Each of the 9 films with (11-20) faces in the table has its surface energy and mean nearest-neighbour distance listed, as calculated with PET-OMat-S in UPET.

| crystal | crystal structure | film | surface energy (J/m²) | mean nearest-neighbour distance (Å) |
|---|---|---|---|---|
| NaNbO3(11-20) | R3c | 11.0 Å | 0.7 | 1.9980 |
| AlGaAsN(11-20) | P3m1 | 7.0 Å | 0.0 | 2.0270 |
| ScTaC2(11-20) | R-3m | 9.6 Å | 2.9 | 2.1372 |
| TaNb3C4(11-20) | R-3m | 4.7 Å | 2.9 | 2.1877 |
| Zr2FeRuSe2(11-20) | R3m | 8.4 Å | 1.1 | 2.4747 |
| Al3GaBiAs3(11-20) | R3m | 10.3 Å | 0.5 | 2.5103 |
| NaSbSeS(11-20) | R3m | 8.1 Å | 0.2 | 2.5872 |
| GaIn4Sb3As2(11-20) | R3m | 9.0 Å | 0.3 | 2.6970 |
| Y3Si2I(11-20) | P-3m1 | 4.1 Å | 0.9 | 2.7622 |

We see no clear relation between the surface energy and the mean nearest-neighbour distance here. The mean nearest-neighbour distance ranges from 1.9980 Å for NaNbO3(11-20) up to 2.7622 Å for Y3Si2I(11-20).